Calculated band gap and ionisation energy for sheets that contain tellurium

The band gap and ionisation energy shown for the following 12 sheets that contain tellurium were obtained by calculation, with HSEsol as the method and VASP 6.6.1 as the code. The crystal structures had been relaxed with PBE+D3(BJ) before these calculations.

| crystal | form | band gap (eV) | ionisation energy (eV) |
|---|---|---|---|
| Sb2Te3 | 2 layers | 0.84 | 4.93 |
| Sb2Te2O | 2 layers | 0.78 | 4.93 |
| BiSbTe3 | 2 layers | 0.70 | 5.09 |
| Bi2Te3 | parallel, Te over a deeper Te | 0.84 | 5.32 |
| BiSbTeSe2 | 2 layers | 0.83 | 5.66 |
| Cr2SiGeTe6 | single layer | 1.08 | 5.29 |
| Bi3SbTe6 | 2 layers | 0.75 | 5.23 |
| GaTe | single layer | 2.17 | 5.80 |
| Sb2TeSe2 | single layer | 1.21 | 5.83 |
| CrGeTe3 | 2 layers | 0.91 | 5.29 |
| BiSb3Te6 | 2 layers | 0.63 | 5.01 |
| Ga4TeSe3 | 2 layers | 1.90 | 5.91 |

In most cases, a crystal whose band gap is larger also has a higher ionisation energy. One exception is Sb2Te3. Its band gap of 0.84 eV is larger than the 0.75 eV of Bi3SbTe6, but its ionisation energy, 4.93 eV, is lower than that of Bi3SbTe6, 5.23 eV. At 2.17 eV, the band gap of GaTe is the largest in the set. At the other end is BiSb3Te6, with 0.63 eV. The mean band gap is 0.82 eV among the 7 crystals that contain antimony and 1.38 eV among those that do not.